# Table of band gaps for crystals that contain antimony

The following table covers 6 crystals that contain antimony and gives their band gaps as calculated with HLE17 in VASP. We relax all structures with HSE06 before these calculations. We take the mean atomic mass from the formula. It is not a calculation result.

| crystal | mean atomic mass (u) | band gap (eV) |
|---|---|---|
| InCdSbSe (R3m) | 107.0 | 0.18 |
| SbNO (I2_12_12_1) | 50.6 | 1.66 |
| GaCdSbSe (R3m) | 95.7 | 0.43 |
| Ba2AgSbO6 (I4/m) | 60.0 | 0.82 |
| AlCdSbSe (R3m) | 85.0 | 1.17 |
| Sr2MgCd3Bi2Sb2 (Cm) | 119.8 | 0.32 |

Crystals with a larger band gap mostly have a lower mean atomic mass. The trend fails for AlCdSbSe against Ba2AgSbO6: AlCdSbSe leads in band gap (1.17 eV against 0.82 eV), but its mean atomic mass is higher (85.0 u against 60.0 u). At 1.66 eV, the band gap of SbNO is the largest in the set. InCdSbSe has the smallest, 0.18 eV.